For 9 crystals that contain scandium, the table lists the minimum optical phonon frequency, band gap and volume per atom as computed with PBEsol. I ran all calculations in ABINIT 10.8.3.

```
crystal,structure,min. optical phonon at Γ (cm⁻¹),band gap (eV),volume per atom (Å³)
ScGaN2,P4/mmm,102.74,0.00,10.43
Sc2AlInN4,C2/m,150.01,1.56,10.82
ScInN2,R-3m,132.03,1.84,11.86
YScInN3,I4mm,106.38,0.58,12.78
ScN,P6_3/mmc,240.39,0.34,13.14
ScInN2,P-4m2,159.92,1.26,14.82
Sc3GaO,Pm-3m,148.68,0.00,15.91
ScAl3,Cu3Au type,241.63,0.00,16.86
Sc3InO,Pm-3m,153.38,0.00,16.95
```

The minimum optical phonon frequency ranges from 102.74 cm⁻¹ for ScGaN2 to 241.63 cm⁻¹ for ScAl3. Crystals with a higher minimum optical phonon frequency tend to have a larger volume per atom as well. An exception is found for Sc2AlInN4 and YScInN3: the minimum optical phonon frequency of Sc2AlInN4 is higher (150.01 cm⁻¹ against 106.38 cm⁻¹), yet its volume per atom is smaller (10.82 Å³ against 12.78 Å³). The mean minimum optical phonon frequency is 140.34 cm⁻¹ for the 5 crystals that contain indium and 183.36 cm⁻¹ for those that do not. Sc2AlInN4 and Sc3GaO have nearly the same minimum optical phonon frequency (150.01 cm⁻¹ and 148.68 cm⁻¹) but clearly different volumes per atom (10.82 Å³ and 15.91 Å³).

I note that PBEsol typically underestimates band gaps relative to measurement.